**Calculated maximum shift of a host atom, outward shift of the neighbours and gap between filled and empty levels of point defects in crystals that contain aluminium**

Calculated with PBE in GPAW, the maximum shift of a host atom, outward shift of the neighbours and gap between filled and empty levels of 10 point defects in crystals that contain aluminium are summarized in the following table.

```
crystal       crystal structure                                                       defect  max. shift of a host atom (Å)  mean outward shift of neighbours (Å)  gap between filled and empty levels (eV)
Al3Ga3SbAs5                  Cm            Sb-on-Al antisite (site 2 of 3), cell of 24 atoms                            1.0                                  0.27                                     0.000
AlGa7As8                     Cm                   As vacancy (site 2 of 6), cell of 31 atoms                            0.4                                 -0.12                                     0.000
Al2In4Sb3As3                 Cm  Sb-on-Al antisite (next to 3 As and 1 Sb), cell of 24 atoms                            0.3                                  0.20                                     0.000
GaAlAs2                  Pmc2_1                                 Al vacancy, cell of 31 atoms                            0.3                                 -0.24                                     0.000
AlB2P3                     P3m1              P-on-B antisite (site 2 of 2), cell of 24 atoms                            0.2                                  0.21                                     0.000
AlGa5As6                   P3m1            As-on-Ga antisite (site 5 of 5), cell of 36 atoms                            0.2                                  0.12                                     0.099
AlGaInAs3                    Cm            In-on-Ga antisite (site 2 of 2), cell of 24 atoms                            0.1                                  0.11                                     0.258
AlGa2As3                   Imm2                          As-on-Ga antisite, cell of 30 atoms                            0.1                                  0.11                                     0.531
Al2AsP                      R3m                           P-on-As antisite, cell of 64 atoms                            0.1                                 -0.07                                     1.420
AlGa3P4                    P3m1            Al-on-Ga antisite (site 3 of 3), cell of 32 atoms                            0.0                                 -0.01                                     1.445
```

Across the table, maximum shift of a host atom and gap between filled and empty levels broadly move in opposite directions. Separating the 3 crystals that contain phosphorus from the rest gives mean gaps between filled and empty levels of 0.955 eV and 0.127 eV, respectively.